7 elemental crystals were calculated with PBEsol in VASP. The table gives their Debye temperature, longitudinal speed of sound, mean nearest-neighbour distance and Young's modulus.

| crystal | elastic Debye temperature (K) | longitudinal speed of sound (km/s) | mean nearest-neighbour distance (Å) | Young's modulus (GPa) |
|---|---|---|---|---|
| Sr (hcp) | 136 | 2.735 | 4.19 | 16.7 |
| Ca (P6_3/mmc) | 221 | 4.239 | 3.85 | 22.2 |
| La (P6_3/mmc) | 170 | 2.781 | 3.62 | 46.3 |
| Lu (hcp) | 200 | 3.050 | 3.35 | 86.4 |
| Mg (C2/m) | 396 | 6.017 | 3.15 | 51.8 |
| Be (fcc) | 1263 | 11.902 | 2.23 | 258.0 |
| Be (hcp) | 1480 | 13.226 | 2.21 | 330.8 |

The mean nearest-neighbour distance ranges from 2.21 Å for Be (hcp) to 4.19 Å for Sr. The mean nearest-neighbour distance and the Young's modulus tend to move in opposite directions across the table. Counterexample: Lu, mean nearest-neighbour distance 3.35 Å, Young's modulus 86.4 GPa, against Mg, mean nearest-neighbour distance 3.15 Å, Young's modulus 51.8 GPa. The mean nearest-neighbour distance is larger for Lu, the Young's modulus higher.